# Longitudinal speed of sound and transverse speed of sound across a set of crystals of space group R3m that contain arsenic

In the following table, 10 crystals of space group R3m that contain arsenic are compared by their longitudinal speed of sound and transverse speed of sound. These values come from calculations with PET-OMAD-S in UPET.

```
crystal    longitudinal speed of sound (km/s)  transverse speed of sound (km/s)
SrAg4SbAs                                3.14                             1.254
GaInBiAs                                 3.34                             1.764
NaAsSe2                                  3.85                             2.055
GaInAsN                                  3.97                             1.647
In3BAs2P2                                4.54                             2.338
ZnGa4As4S                                4.73                             2.681
GaAl3As4                                 5.30                             2.981
Al4As3P                                  5.97                             3.320
Al7As5P2                                 6.03                             3.352
B5As2P3                                  8.79                             5.484
```

On the whole, the longitudinal speed of sound tends to be higher where the transverse speed of sound is higher. An exception is GaInBiAs: its transverse speed of sound is higher than that of GaInAsN (1.764 km/s against 1.647 km/s), yet its longitudinal speed of sound is lower (3.34 km/s against 3.97 km/s). Taking only the 4 crystals that contain phosphorus, the mean longitudinal speed of sound comes out as 6.33 km/s, compared with 4.05 km/s for the remaining ones. Among these crystals, the longitudinal speed of sound is highest for B5As2P3 (8.79 km/s) and lowest for SrAg4SbAs (3.14 km/s).